# Bulk modulus, formation energy and c-axis phonon-limited resistivity at 300 K in crystals of space group P4/mmm

For 8 crystals of space group P4/mmm, the bulk modulus, formation energy and c-axis phonon-limited resistivity at 300 K were calculated with PBEsol using the unnamed code, and the results are collected in the following table.

| crystal | bulk modulus (GPa) | formation energy (eV/atom) | c-axis phonon-limited resistivity at 300 K (μΩ cm) |
|---|---|---|---|
| NbIrRu2 | 314 | -0.331 | 10.06 |
| TiGaRu2 | 234 | -0.611 | 9.94 |
| VWSi4 | 209 | -0.499 | 26.97 |
| Ti2TaMo3 | 202 | -0.082 | 24.55 |
| GaNi5As | 195 | -0.322 | 10.18 |
| NbAl2Ir | 192 | -0.503 | 40.13 |
| InNiAu2 | 155 | -0.089 | 20.44 |
| ZrTaGe2 | 141 | -0.372 | 40.15 |

The c-axis phonon-limited resistivity at 300 K ranges from 9.94 μΩ cm for TiGaRu2 to 40.15 μΩ cm for ZrTaGe2. As a rule, though not without exceptions, the crystals whose bulk modulus is higher are those whose c-axis phonon-limited resistivity at 300 K is lower. Not every pair follows this rule. With 209 GPa against 195 GPa, VWSi4 has a higher bulk modulus than GaNi5As, but its c-axis phonon-limited resistivity at 300 K is higher: 26.97 μΩ cm compared with 10.18 μΩ cm. Little separates GaNi5As and NbAl2Ir in bulk modulus (195 GPa and 192 GPa), but their c-axis phonon-limited resistivity at 300 K clearly differs, at 10.18 μΩ cm and 40.13 μΩ cm respectively.